None of the values in this table are measured. The volume per atom and density of these 7 elemental crystals come from rev-vdW-DF2 calculations carried out in VASP 6.6.1.

| crystal | volume per atom (Å³) | density (g/cm³) |
|---|---|---|
| Sb (Pm-3m) | 29.76 | 6.79 |
| I (Cmce) | 40.15 | 5.25 |
| Br (Cmce) | 30.16 | 4.40 |
| P (I4/mmm) | 15.55 | 3.31 |
| Si (bcc) | 14.86 | 3.14 |
| Si (Pm-3m) | 16.30 | 2.86 |
| Rb (fcc) | 85.87 | 1.65 |

For this set of crystals, density and volume per atom appear to be unrelated. Recall the relation we use throughout: density equals mean atomic mass over volume per atom. If the mass is in u and the volume in Å³, the factor 1.6605 converts the result to g/cm³.